### Density, lattice parameter b and lattice parameter a of crystals of space group Immm that contain tellurium

Let me start with what is in the table: 6 crystals of space group Immm that contain tellurium and their density, lattice parameter b and lattice parameter a, each value from a GPAW 26.7.0 calculation with PBE.

```
crystal,density (g/cm³),b (Å),a (Å)
HgPb2Te3,8.34,6.45,4.5654
Pb3TeSe2,7.93,6.35,4.4650
Sn3TeSe2,6.05,6.19,4.3553
Cd3TeSe2,6.85,5.90,4.0992
Sr2NiTeO6,5.09,5.51,5.4684
InTe,6.60,4.51,4.4269
```

If we look down the lattice parameter a column, Sr2NiTeO6 has the largest lattice parameter a, 5.4684 Å, while Cd3TeSe2 has the smallest lattice parameter a, 4.0992 Å. There is no obvious connection in this table between the lattice parameter a of a crystal and its lattice parameter b. Split the table into the 3 crystals that contain selenium and the others, and the mean lattice parameter a is 4.3065 Å for the first group and 4.8202 Å for the second.